Formation energy, effective electron mass and minimum direct gap for a set of crystals of three elements

For 6 crystals of three elements, formation energy, effective electron mass and minimum direct gap were computed with VASP 6.6.1 at the PBE level and are collected below. The mean atomic mass is not a calculated result but follows from the formula.

| crystal | formation energy (eV/atom) | electron mass (mₑ) | minimum direct gap (eV) | mean atomic mass (u) |
|---|---|---|---|---|
| Sc2CS (P3m1) | -0.903 | 1.2 | 1.340 | 33.50 |
| Na5AgF6 (P2/m) | -2.424 | 0.7 | 2.564 | 28.07 |
| KLiS2 (P3m1) | -0.835 | 0.5 | 1.204 | 27.54 |
| YGa3O6 (R3) | -2.207 | 0.3 | 2.841 | 39.41 |
| AlInO3 (P6_3/mmc) | -2.269 | 0.3 | 2.454 | 37.96 |
| Al5GaAs6 (Pmm2) | -0.463 | 0.1 | 1.413 | 54.51 |

We find the lowest formation energy for Na5AgF6, -2.424 eV/atom, and the highest for Al5GaAs6, -0.463 eV/atom. In general, formation energy falls as minimum direct gap rises in this set. An exception is YGa3O6, whose minimum direct gap of 2.841 eV exceeds that of Na5AgF6 (2.564 eV), yet whose formation energy (-2.207 eV/atom) is higher than that of Na5AgF6 (-2.424 eV/atom).